### Calculated minimum optical phonon frequency, mean nearest-neighbour distance, maximum zone-centre phonon frequency without LO shift and formation energy of crystals that contain molybdenum

We report here the minimum optical phonon frequency, mean nearest-neighbour distance, maximum zone-centre phonon frequency without LO shift and formation energy of 18 crystals that contain molybdenum, as calculated at the PET-OMat-S level in UPET.

| crystal | structure | min. optical phonon at Γ (cm⁻¹) | mean nearest-neighbour distance (Å) | max. phonon at Γ, no LO shift (cm⁻¹) | formation energy (eV/atom) |
|---|---|---|---|---|---|
| NbMo3 | Fm-3m | 209.00 | 2.77 | 238 | −0.0727 |
| AlRu2Mo3 | P4/mmm | 85.14 | 2.72 | 338 | −0.0265 |
| AgMo | P4/nmm | −115.82 | 2.70 | 226 | 0.4093 |
| Ta2Mo2Si7Ge | Imm2 | 130.56 | 2.66 | 375 | −0.3806 |
| W3MoSi7Ge | Pm | 132.96 | 2.61 | 415 | −0.3103 |
| Ti3MoSi2 | P-3m1 | 151.18 | 2.58 | 375 | −0.5607 |
| TaNbCo12Mo2 | P-6m2 | 101.44 | 2.50 | 290 | −0.1383 |
| Ti3MoSi4 | Pm | 166.75 | 2.48 | 446 | −0.6450 |
| Co8NiMo | P3m1 | 46.63 | 2.47 | 280 | 0.0841 |
| Zr2TaMoC4 | C2/m | 115.85 | 2.25 | 687 | −0.6549 |
| Zr2TiMoN4 | P3m1 | 94.61 | 2.23 | 542 | −1.1494 |
| Ta2W3MoC6 | Cm | 129.45 | 2.21 | 648 | −0.2234 |
| Ta2WMoC4 | Amm2 | 143.25 | 2.20 | 659 | −0.2463 |
| Hf4Mo3C3N4 | I4mm | −130.67 | 2.18 | 620 | −0.8098 |
| WMoN | R3m | 140.88 | 2.16 | 578 | −0.2296 |
| TiMoC | I4_1md | 147.48 | 2.06 | 671 | −0.4226 |
| TiCrMo2B4 | Amm2 | 194.90 | 2.05 | 785 | −0.6334 |
| TaMoN2 | P3m1 | 81.36 | 1.97 | 661 | −0.4915 |

NbMo3 shows the largest mean nearest-neighbour distance (2.77 Å) and TaMoN2 the smallest (1.97 Å). Broadly speaking, the mean nearest-neighbour distance and the maximum zone-centre phonon frequency without LO shift move in opposite directions: where the former is larger, the latter is usually lower. The comparison of Zr2TaMoC4 with WMoN runs counter to this trend. Although Zr2TaMoC4 has the larger mean nearest-neighbour distance of the two (2.25 Å against 2.16 Å), its maximum zone-centre phonon frequency without LO shift is higher (687 cm⁻¹ against 578 cm⁻¹). A negative frequency in this table should be read as an imaginary one, and any such mode indicates that the structure is unstable in the form considered.